**Density of states near the Fermi level, density and volume per atom of elemental crystals**

For 6 elemental crystals, density of states near the Fermi level, density and volume per atom were computed using AM05 in VASP, and the results are collected below.

| crystal | DOS within 0.2 eV of the Fermi level (states/eV per atom) | density (g/cm³) | volume per atom (Å³) |
|---|---|---|---|
| W (Pm-3n) | 0.30 | 19.50 | 15.65 |
| S (Pm-3m) | 0.44 | 3.26 | 16.32 |
| Ta (Pm-3n) | 1.02 | 16.63 | 18.07 |
| Mo (fcc) | 1.24 | 10.28 | 15.49 |
| Nb (Pm-3n) | 1.45 | 8.51 | 18.12 |
| Nb (fcc) | 1.52 | 8.43 | 18.29 |

Crystals with a larger volume per atom mostly have a higher density of states near the Fermi level as well, though not in every case. S and Mo go against this: S has the larger volume per atom (16.32 Å³ against 15.49 Å³), yet its density of states near the Fermi level is lower, 0.44 states/eV per atom against 1.24 states/eV per atom. Between Mo (15.49 Å³) and Nb (fcc) (18.29 Å³) lies the whole spread of volume per atom in this table.